### Electronic permittivity, birefringence and density for crystals of space group I-4m2 that contain oxygen

Below you will find 8 crystals of space group I-4m2 that contain oxygen, each with its electronic permittivity, birefringence and density. These numbers were calculated, not measured: the method is r2SCAN+D3(BJ)-ATM, and the program is the unnamed code.

```
crystal    electronic relative permittivity  birefringence, extraordinary less ordinary index  density (g/cm³)
Hf2SiSnO8                               4.0                                            0.1058            7.354
SiGeSn2O8                               3.8                                            0.0559            5.898
TiGeO4                                  4.8                                            0.0222            4.676
Ti2SiGeO8                               5.4                                           −0.0127            4.479
ZrHfO4                                  4.0                                           −0.0281            6.540
TiSnO4                                  4.8                                           −0.0618            5.085
HfTiO4                                  4.9                                           −0.1227            6.355
ZrTiO4                                  5.1                                           −0.1296            4.392
```

There is a tendency here: a higher electronic permittivity usually goes along with a lower density. The trend is not followed by Hf2SiSnO8 and SiGeSn2O8. The electronic permittivity of Hf2SiSnO8 is higher (4.0, against 3.8 for SiGeSn2O8), while the density of Hf2SiSnO8, at 7.354 g/cm³, is higher than the 5.898 g/cm³ of SiGeSn2O8. The highest density belongs to Hf2SiSnO8 (7.354 g/cm³), and the lowest to ZrTiO4 (4.392 g/cm³).